We calculated maximum shift of a host atom and density of states near the Fermi level for 9 point defects in crystals that contain sulfur with rev-vdW-DF2, using VASP. The table gives the results.

| crystal | crystal structure | defect | max. shift of a host atom (Å) | DOS within 0.4 eV of the Fermi level (states/eV per atom) |
|---|---|---|---|---|
| TaWTeS3 | P3m1 | W interstitial, cell of 25 atoms | 3.0 | 0.36 |
| Pt2Te2SeS | Pm | Se interstitial, cell of 25 atoms | 1.9 | 0.39 |
| TaCrS4 | P-6m2 | Cr-on-Ta antisite, cell of 24 atoms | 0.1 | 0.40 |
| TiPtS4 | P-3m1 | Pt vacancy, cell of 23 atoms | 0.6 | 0.41 |
| TaMoSeS3 | P3m1 | Mo-on-Se antisite, cell of 24 atoms | 0.2 | 0.46 |
| NbMoSe2S2 | P-6m2 | Mo-on-Se antisite, cell of 24 atoms | 0.2 | 0.46 |
| NbWSeS3 | P3m1 | W-on-Se antisite, cell of 24 atoms | 0.3 | 0.47 |
| ZrTiSe2S2 | P-3m1 | Zr vacancy, cell of 23 atoms | 0.1 | 0.52 |
| TaWS4 | P-6m2 | W vacancy, cell of 23 atoms | 0.1 | 0.65 |

The density of states near the Fermi level ranges from 0.36 states/eV per atom for the W interstitial in TaWTeS3 to 0.65 states/eV per atom for the W vacancy in TaWS4. Crystals with a higher density of states near the Fermi level mostly have a smaller maximum shift of a host atom. The trend does not hold for the W-on-Se antisite in NbWSeS3 and the Cr-on-Ta antisite in TaCrS4. With 0.47 states/eV per atom against 0.40 states/eV per atom, the density of states near the Fermi level of the W-on-Se antisite in NbWSeS3 is higher, while its maximum shift of a host atom, 0.3 Å against 0.1 Å, is larger.